### Density, mean nearest-neighbour distance and elastic constant C33 for a set of crystals that contain aluminium

Here we present density, mean nearest-neighbour distance and elastic constant C33 for 11 crystals that contain aluminium, all calculated with SevenNet-0 in SevenNet.

| crystal | structure | density (g/cm³) | mean nearest-neighbour distance (Å) | C33 (GPa) |
|---|---|---|---|---|
| Sc4AlN5 | I4/mmm | 4.21 | 2.1449 | 318 |
| ScAl2SbO6 | R3 | 4.97 | 1.9575 | 214 |
| Zr10Al3Sn3 | P-62m | 6.31 | 2.8660 | 127 |
| Al4CuIr | I422 | 6.56 | 2.5825 | 129 |
| AlCoRh2 | P-3m1 | 9.22 | 2.5120 | 194 |
| Al2NiRu | P4/mmm | 6.85 | 2.5647 | 266 |
| YAlO3 | R-3 | 4.69 | 1.9885 | 268 |
| Al2CoPt | P4/mmm | 9.74 | 2.5381 | 218 |
| Al6CoNiRu | P3m1 | 4.47 | 2.4417 | 166 |
| ScAl2InO6 | P-3m1 | 4.70 | 1.9394 | 293 |
| TiNbAl2 | I-4m2 | 4.83 | 2.7442 | 182 |

Sc4AlN5 shows the highest elastic constant C33 in the table, at 318 GPa, while Zr10Al3Sn3 shows the lowest, at 127 GPa. As a general tendency, the elastic constant C33 is lower in crystals whose mean nearest-neighbour distance is larger. For Al2NiRu and Al6CoNiRu the pattern is reversed: Al2NiRu leads in mean nearest-neighbour distance (2.5647 Å against 2.4417 Å), yet its elastic constant C33 is higher (266 GPa against 166 GPa). The mean elastic constant C33 comes to 275 GPa across the 3 crystals that contain scandium, and to 194 GPa across the others. For ScAl2SbO6 and ScAl2InO6, the mean nearest-neighbour distance is almost the same (1.9575 Å and 1.9394 Å), while the elastic constant C33 differs markedly (214 GPa and 293 GPa).